### Results for films with (100) faces that contain nitrogen: mean nearest-neighbour distance, electron affinity and band gap

Calculated values of mean nearest-neighbour distance, electron affinity and band gap follow for 7 films with (100) faces that contain nitrogen. Method: PBEsol. Program: GPAW.

| crystal | crystal structure | film | mean nearest-neighbour distance (Å) | electron affinity (eV) | band gap (eV) |
|---|---|---|---|---|---|
| In4SbPN2(100) | – | 8 Å, Sb at the surface | 2.2360 | 4.09 | 0.98 |
| In2PN(100) | – | 8 Å, P at the surface | 2.2112 | 4.44 | 0.85 |
| In3AsN2(100) | Imm2 | 5.6 Å | 2.1885 | 4.45 | 0.58 |
| NaGeNO(100) | Pca2_1 | 8.4 Å | 1.8875 | 3.28 | 2.25 |
| SiGeN2O(100) | P2_1 | 9.6 Å | 1.6924 | 3.99 | 2.83 |
| NaNO2(100) | Imm2 | 5.3 Å | 1.5473 | 3.03 | 2.23 |
| Si2CN4(100) | Aea2 | 5.5 Å | 1.4675 | 2.88 | 3.59 |

Of the crystals listed, Si2CN4(100) has the largest band gap (3.59 eV). The smallest belongs to In3AsN2(100) (0.58 eV). A larger band gap tends to go with a smaller electron affinity, though not in every case.

Not every pair follows the tendency. SiGeN2O(100) has a larger band gap than NaNO2(100) (2.83 eV and 2.23 eV), but its electron affinity is larger (3.99 eV and 3.03 eV). Mean band gap: 0.80 eV for the 3 crystals that contain indium, 2.73 eV for the rest.